### A survey of mean nearest-neighbour distance and effective electron mass in single layers

For 18 single layers we collect here the mean nearest-neighbour distance and effective electron mass, obtained from calculations with r2SCAN in VASP 6.6.1.

```
crystal      mean nearest-neighbour distance (Å)  electron mass (mₑ)
Ge6Pb2Se5S3                                 2.52               0.454
Mg2Br3Cl                                    2.59               0.373
ZnSnTe2                                     2.72               0.319
Sn2PNCl2                                    2.23               0.192
CdF2                                        2.26               0.544
W2Se3S                                      2.47               0.327
Sc3BiTe3Se3                                 2.75               0.863
ScGeBiTe4                                   2.96               0.512
TiS3                                        2.24               0.633
In4TeSeS2                                   2.59               0.225
TiSn2Se3S3                                  2.53               0.404
AlGaIn2SeS3                                 2.37               0.281
ZrHfSe4                                     2.67               0.367
ScGeBiS4                                    2.65               0.476
Ge2Bi2Se5                                   2.83               0.131
Hg6TeSe2S3                                  2.55               0.243
BiTeI                                       3.13               0.209
ScBi2SbTe6                                  2.97               0.250
```

No clear connection between the effective electron mass and the mean nearest-neighbour distance emerges from these data. The effective electron mass spans a range from 0.131 mₑ for Ge2Bi2Se5 to 0.863 mₑ for Sc3BiTe3Se3.